Below are 11 films that contain gallium with their mean nearest-neighbour distance and surface energy, all computed at the PET-MAD-S 1.6+D3(BJ) level using UPET.

```
crystal	crystal structure	film	mean nearest-neighbour distance (Å)	surface energy (J/m²)
GaAl3N4(11-20)	P3m1	6.3 Å	1.82	2.562
AlGaO3(100)	C2/m	5.9 Å	1.83	0.959
GaN(10-10)	wurtzite	8.4 Å	1.87	2.070
Ga2O3(0001)	R-3c	13.5 Å	1.89	1.451
Al2Ga3SbAs3N3(10-10)	P31m	5.1 Å	2.07	0.527
Sc5GaN6(100)	C2/m	13.5 Å	2.18	1.681
Ga2AsP(110)	Pmc2_1	10.3 Å	2.34	0.822
Ga5SbAs4(11-20)	R3m	6.2 Å	2.45	0.804
GaIn2SbAs2(11-20)	P3m1	6.6 Å	2.56	0.722
BaGa2As2(010)	P2_1/c	15.2 Å	2.59	1.011
GaInSb2(11-20)	P3m1	4.5 Å	2.65	0.493
```

Broadly, a higher surface energy goes with a smaller mean nearest-neighbour distance in this set. Despite a surface energy of 1.011 J/m², higher than the 0.527 J/m² of Al2Ga3SbAs3N3(10-10), BaGa2As2(010) has a mean nearest-neighbour distance of 2.59 Å, which is larger than the 2.07 Å of Al2Ga3SbAs3N3(10-10). Sc5GaN6(100) is another exception: its surface energy of 1.681 J/m² is higher than the 0.959 J/m² of AlGaO3(100), yet its mean nearest-neighbour distance of 2.18 Å is larger than the 1.83 Å of AlGaO3(100). Of all entries, GaInSb2(11-20) has the largest mean nearest-neighbour distance, at 2.65 Å, and GaAl3N4(11-20) the smallest, at 1.82 Å.